# Survey of density, mean nearest-neighbour distance and minimum direct gap across crystals of space group R3m

The density, mean nearest-neighbour distance and minimum direct gap tabulated here were calculated for 11 crystals of space group R3m. The calculations used HSE06 and were run in VASP 6.6.1.

| crystal | density (g/cm³) | mean nearest-neighbour distance (Å) | minimum direct gap (eV) |
|---|---|---|---|
| MgHg2PbTe4 | 6.28 | 2.86 | 0.826 |
| LiAsSe2 | 4.77 | 2.70 | 1.722 |
| MgCd3Se2S2 | 4.57 | 2.57 | 1.849 |
| ScCdPS | 3.56 | 2.50 | 3.095 |
| Mg2Zn2SeS3 | 3.33 | 2.41 | 2.915 |
| AlCdPS | 3.73 | 2.37 | 2.832 |
| CuSiPS | 3.60 | 2.17 | 1.867 |
| Sc2CdO4 | 4.72 | 2.09 | 3.734 |
| InGaZnO4 | 6.36 | 1.99 | 3.007 |
| InAsO3 | 5.04 | 1.86 | 4.938 |
| CuCSN | 2.80 | 1.48 | 3.675 |

Of the crystals listed, InAsO3 has the largest minimum direct gap, at 4.938 eV, and MgHg2PbTe4 the smallest minimum direct gap, at 0.826 eV. There is a general tendency for the mean nearest-neighbour distance to be smaller where the minimum direct gap is larger, although the pattern is not strict. An exception is ScCdPS compared with CuSiPS: although the minimum direct gap of ScCdPS is larger (3.095 eV against 1.867 eV), its mean nearest-neighbour distance is larger (2.50 Å against 2.17 Å). Sc2CdO4 and CuCSN have almost the same minimum direct gap (3.734 eV and 3.675 eV) but a clearly different mean nearest-neighbour distance (2.09 Å and 1.48 Å).